Minimum direct gaps of crystals that contain antimony

Calculations with PBE in GPAW 26.7.0 provided the minimum direct gaps of the 10 crystals that contain antimony in the table. Prior to these calculations, the crystal structures were relaxed with PBEsol. The mean atomic mass is not a calculated result but follows directly from the chemical formula.

| crystal | structure | mean atomic mass (u) | minimum direct gap (eV) |
|---|---|---|---|
| K3SbS3 | R3c | 47.89 | 2.8 |
| Al4SbAs2P | Pmm2 | 51.31 | 1.0 |
| TaSbO5 | Pmc2_1 | 54.67 | 0.9 |
| Al3SbAs2 | Imm2 | 58.76 | 1.1 |
| AlB2Sb2As | P3m1 | 61.17 | 1.4 |
| Ga3SbAs2 | Imm2 | 80.13 | 0.2 |
| AlGa2Sb2As | Imm2 | 80.81 | 0.6 |
| Al4Bi2SbP | Pmm2 | 84.83 | 0.3 |
| In2Sb2Te3S3 | Cm | 95.21 | 0.7 |
| BiSbSe3 | Cc | 113.53 | 0.7 |

The mean atomic mass tends to decrease as the minimum direct gap increases: crystals whose minimum direct gap is larger mostly have a lower mean atomic mass. An exception is BiSbSe3: its minimum direct gap is larger than that of Ga3SbAs2 (0.7 eV against 0.2 eV), yet its mean atomic mass is higher (113.53 u against 80.13 u). AlB2Sb2As and Al4SbAs2P also depart from the trend. AlB2Sb2As has the larger minimum direct gap (1.4 eV against 1.0 eV) but the higher mean atomic mass (61.17 u against 51.31 u). With 2.8 eV, the minimum direct gap of K3SbS3 is the largest in the set. With 0.2 eV, that of Ga3SbAs2 is the smallest. Whether each of these crystals can be made is not determined by these calculations, and some are known only on paper.